For 9 films that contain germanium, the table gives surface energy and mean nearest-neighbour distance as calculated with MACE-MPA-0 in MACE.

| crystal | crystal structure | film | surface energy (J/m²) | mean nearest-neighbour distance (Å) |
|---|---|---|---|---|
| Ge3C(10-10) | P6_3mc | 9.3 Å | 0.572 | 2.1191 |
| NiIrGe2(100) | Pmn2_1 | 5.4 Å | 1.417 | 2.4018 |
| TaW2Si4Ge2(010) | Cm | 9.2 Å | 1.640 | 2.5867 |
| HfGeN2O(010) | Cc | 12.3 Å | 1.251 | 1.8357 |
| NiPdGe(010) | Amm2 | 11.1 Å | 1.432 | 2.3921 |
| GeSnO4(010) | P2_1/c | 7.5 Å | 1.226 | 1.8837 |
| WSiGe(010) | Pmmn | 12.1 Å | 1.658 | 2.6025 |
| Ni2SiGe(100) | P2_1 | 9.3 Å | 0.718 | 2.3725 |
| SiGeO4(010) | P2_12_12 | 9.4 Å | 1.136 | 1.7366 |

The mean nearest-neighbour distance is largest for WSiGe(010) and smallest for SiGeO4(010), at 2.6025 Å and 1.7366 Å. Mean nearest-neighbour distance and surface energy tend to rise together, with a larger mean nearest-neighbour distance mostly paired with a higher surface energy. One exception is Ni2SiGe(100). Its mean nearest-neighbour distance is larger than that of HfGeN2O(010), 2.3725 Å against 1.8357 Å, but its surface energy is lower, 0.718 J/m² against 1.251 J/m². For NiPdGe(010), mean nearest-neighbour distance 2.3921 Å and surface energy 1.432 J/m², for Ni2SiGe(100), 2.3725 Å and 0.718 J/m²: close in mean nearest-neighbour distance, clearly apart in surface energy.